# Progress table: defect formation energy and gap between filled and empty levels of point defects in crystals that contain oxygen

Below are the defect formation energy and gap between filled and empty levels for 15 point defects in crystals that contain oxygen. I obtained every value from PBEsol calculations run in ABINIT.

```
crystal,crystal structure,defect,defect formation energy (eV),gap between filled and empty levels (eV)
ZrHf3O8,I-42m,"Hf vacancy (site 2 of 2), cell of 23 atoms",17.0,0.000
Al2O3,R-3c,"O vacancy, cell of 39 atoms",7.0,4.067
AlBiO3,R3c,"Bi vacancy, cell of 39 atoms",5.9,0.000
ZrHf2TiO8,Pm,"O vacancy (next to 1 Ti), cell of 23 atoms",5.8,0.435
TaNbO5,Amm2,"O vacancy (next to 1 Nb and 1 Ta), +2.4% biaxial strain in the (001) plane, cell of 27 atoms",5.6,0.122
YNbO4,P2_1,"O vacancy (site 1 of 4), cell of 23 atoms",5.3,0.154
Rb2WO4,C2/m,"O vacancy (site 2 of 3), cell of 27 atoms",5.1,2.324
LiAlO2,R-3m,"H interstitial, cell of 29 atoms",3.6,1.560
LiO,P-62m,"Li vacancy (site 2 of 2), cell of 35 atoms",3.2,0.000
ScGa2InO6,R3,"Sc interstitial, cell of 41 atoms",1.5,0.000
SiO2,P1,"O vacancy (site 5 of 8), cell of 23 atoms",1.5,4.794
AgO,I4_1/a,"Ag vacancy (2-fold site), cell of 31 atoms",1.1,0.000
Li2AgAuO2,Fmmm,"Ag vacancy, cell of 35 atoms",0.8,0.000
ScAl2GaO6,R3,"Al-on-Ga antisite, cell of 40 atoms",-2.8,4.522
AlGaO3,R3c,"Al-on-Ga antisite, cell of 40 atoms",-2.9,3.976
```

The defect formation energy ranges from −2.9 eV for the Al-on-Ga antisite in AlGaO3 to 17.0 eV for the Hf vacancy in ZrHf3O8. The values of gap between filled and empty levels do not follow the defect formation energy in any obvious way. Averaged over the 3 crystals that contain gallium, the defect formation energy is −1.4 eV. For the rest it is 5.2 eV.

All defects I consider are neutral. Their energies refer to atoms exchanged with the pure elements.